A comparison of elastic constant C12, elastic constant C44, mean nearest-neighbour distance and Young's modulus among elemental crystals

For 7 elemental crystals, the elastic constant C12, elastic constant C44, mean nearest-neighbour distance and Young's modulus were calculated with rev-vdW-DF2 using CP2K 2026.2, and the results are collected in the following table.

```
crystal  structure  C12 (GPa)  C44 (GPa)  mean nearest-neighbour distance (Å)  Young's modulus (GPa)
Li             bcc      12.48       11.6                               3.0031                  13.64
Si         diamond      55.58       77.7                               2.3632                 157.00
Al             fcc      57.87       28.8                               2.8621                  70.24
C          diamond     120.31      559.0                               1.5486                1109.46
Cu             fcc     129.93       78.8                               2.5648                 139.93
Nb             bcc     138.12       13.8                               2.8607                  73.69
W              bcc     201.24      147.6                               2.7454                 397.96
```

At 3.0031 Å, the mean nearest-neighbour distance of Li is largest among these crystals, and at 1.5486 Å, that of C is smallest. On the whole, the Young's modulus runs against the mean nearest-neighbour distance, with crystals of larger mean nearest-neighbour distance mostly showing a lower Young's modulus. The trend does not hold for every pair. For W the mean nearest-neighbour distance is 2.7454 Å, larger than the 2.3632 Å of Si, but the Young's modulus of W is 397.96 GPa, which is higher than the 157.00 GPa found for Si.